The data cover 9 crystals of space group P4/mmm. Their maximum atomic spin moment and degree of spin polarisation near the Fermi level were computed in VASP at the r2SCAN level. A prior relaxation with PBE provided the structures for these calculations. The mean atomic mass is not a result of the calculations. It follows from the formula.

| crystal | max. spin moment of an atom (μB) | degree of spin polarisation (%) | mean atomic mass (u) |
|---|---|---|---|
| PrLuSn6 | 2.19 | 36 | 128.52 |
| Ba2TaFeO6 | 3.98 | 68 | 60.74 |
| Ba2NbFeO6 | 3.99 | 57 | 51.94 |
| Mn6Cu2CO | 3.58 | 16 | 48.47 |
| Ba2VFeO6 | 3.87 | 32 | 47.74 |
| BaFe2SnO6 | 3.44 | 41 | 46.37 |
| K2ReCl2F4 | 3.19 | 2 | 45.70 |
| SrFe2SnO6 | 3.33 | 25 | 41.40 |
| LiNiO2 | 1.33 | 12 | 24.41 |

As a rule, a higher mean atomic mass comes with a higher degree of spin polarisation near the Fermi level. The trend is clear but not strict. PrLuSn6 and Ba2NbFeO6 form an exception. The mean atomic mass of PrLuSn6 is 128.52 u, against 51.94 u for Ba2NbFeO6. The degree of spin polarisation near the Fermi level of PrLuSn6 is 36 %, which is lower than the 57 % of Ba2NbFeO6. The mean atomic mass is almost equal for BaFe2SnO6 (46.37 u) and K2ReCl2F4 (45.70 u). The degree of spin polarisation near the Fermi level is 41 % for BaFe2SnO6 and 2 % for K2ReCl2F4.